These are calculated values, not measured ones: formation energy, density and mean nearest-neighbour distance for 10 crystals that contain aluminium, computed with MACE-MPA-0 using MACE.

| crystal | structure | formation energy (eV/atom) | density (g/cm³) | mean nearest-neighbour distance (Å) |
|---|---|---|---|---|
| AlSb3As2P2 | Pmm2 | 0.00 | 5.10 | 2.5829 |
| ScAlAg2 | Heusler | -0.33 | 6.62 | 2.8623 |
| Ti3AlCu4 | Im-3m | -0.08 | 6.19 | 2.6452 |
| AlIn5N6 | Pmm2 | -0.17 | 6.29 | 2.0885 |
| AlGaBN3 | C222_1 | -0.88 | 4.54 | 1.7135 |
| Y3Al2GaO9 | P-3m1 | -3.08 | 5.57 | 2.0048 |
| TaAl3Cu2 | P4mm | -0.13 | 7.38 | 2.6154 |
| ZrAlFe4 | F-43m | -0.30 | 7.02 | 2.5571 |
| ZrHfAl4O10 | Amm2 | -3.28 | 4.90 | 1.8958 |
| Al3Ga2AsN6 | Cm | -0.69 | 4.43 | 1.9110 |

- TaAl3Cu2 has the highest density in the table at 7.38 g/cm³, and Al3Ga2AsN6 the lowest density at 4.43 g/cm³.
- There is a tendency for the density to be higher where the mean nearest-neighbour distance is larger.
- Ti3AlCu4 has a larger mean nearest-neighbour distance than ZrAlFe4 (2.6452 Å vs. 2.5571 Å), yet the density of Ti3AlCu4 is lower: 6.19 g/cm³ vs. 7.02 g/cm³.
- A further exception is AlSb3As2P2 compared with AlIn5N6. Its mean nearest-neighbour distance is larger (2.5829 Å vs. 2.0885 Å), while its density is lower (5.10 g/cm³ vs. 6.29 g/cm³).
- Compare AlSb3As2P2 and TaAl3Cu2: almost equal in mean nearest-neighbour distance (2.5829 Å vs. 2.6154 Å), yet the density differs clearly (5.10 g/cm³ vs. 7.38 g/cm³).
- Split the table into the 3 crystals that contain gallium and the others: the mean density is 4.85 g/cm³ for the first group and 6.21 g/cm³ for the second.